We take 8 crystals that contain silver and compare their transverse speed of sound, longitudinal speed of sound, formation energy and Young's modulus, calculated with PET-OMat-S using UPET. Whether all of these crystals can be made is not something these calculations show. Some exist only on paper so far.

```
crystal      structure  transverse speed of sound (km/s)  longitudinal speed of sound (km/s)  formation energy (eV/atom)  Young's modulus (GPa)
Mg3Ag2Te4        P-43m                             1.261                                3.21                       -0.59                     21
AlNiAgPt          Pmmm                             2.343                                4.64                       -0.38                    164
Al8Ag3Au4Pt         P1                             1.717                                3.80                       -0.34                     74
Al4NiCu2Ag        Pmmm                             2.348                                5.18                       -0.24                     91
TbCoAgB2         I-4m2                             2.885                                5.27                       -0.06                    192
NiAg2Sn         Pmn2_1                             1.406                                3.58                        0.04                     53
In2Ag3Bi2         C2/m                             0.995                                2.60                        0.09                     26
Ag3Rh            P-6m2                             1.921                                3.99                        0.13                    106
```

Looking at Young's modulus, the range runs from 21 GPa for Mg3Ag2Te4 up to 192 GPa for TbCoAgB2. As the transverse speed of sound goes up, the Young's modulus mostly goes up with it. Take Mg3Ag2Te4 and In2Ag3Bi2: the transverse speed of sound is higher for Mg3Ag2Te4 (1.261 km/s against 0.995 km/s), but the Young's modulus is lower (21 GPa against 26 GPa). With transverse speed of sound values of 2.343 km/s and 2.348 km/s, AlNiAgPt and Al4NiCu2Ag are close. Their Young's moduli, 164 GPa and 91 GPa, are far apart.